Calculated maximum atomic spin moment and density of states near the Fermi level of crystals of three elements

Here we compare 11 crystals of three elements by their maximum atomic spin moment and density of states near the Fermi level. The values are not measured but calculated, with PBE in VASP.

| crystal | structure | max. spin moment of an atom (μB) | DOS within 0.2 eV of the Fermi level (states/eV per atom) |
|---|---|---|---|
| PrAg2Si2 | I4/mmm | 2.03 | 1.35 |
| Co2CuRu3 | Pm | 1.40 | 1.30 |
| Mn3InC | Pm-3m | 2.08 | 1.05 |
| Nb2MnFe | P4/mmm | 1.21 | 0.79 |
| ZnCo3C | Pm-3m | 0.40 | 0.73 |
| MnCoSn4 | I422 | 2.68 | 0.71 |
| HfMnW | Imma | 1.08 | 0.67 |
| Mn3FeP4 | Pm | 1.57 | 0.61 |
| FeNi3Si2 | P-3m1 | 1.02 | 0.57 |
| MnCoP | P-62m | 2.77 | 0.53 |
| TaCrSe4 | Cmmm | 2.72 | 0.42 |

The density of states near the Fermi level ranges from 0.42 states/eV per atom for TaCrSe4 to 1.35 states/eV per atom for PrAg2Si2. Ordering the crystals by maximum atomic spin moment does not bring any evident order to their density of states near the Fermi level.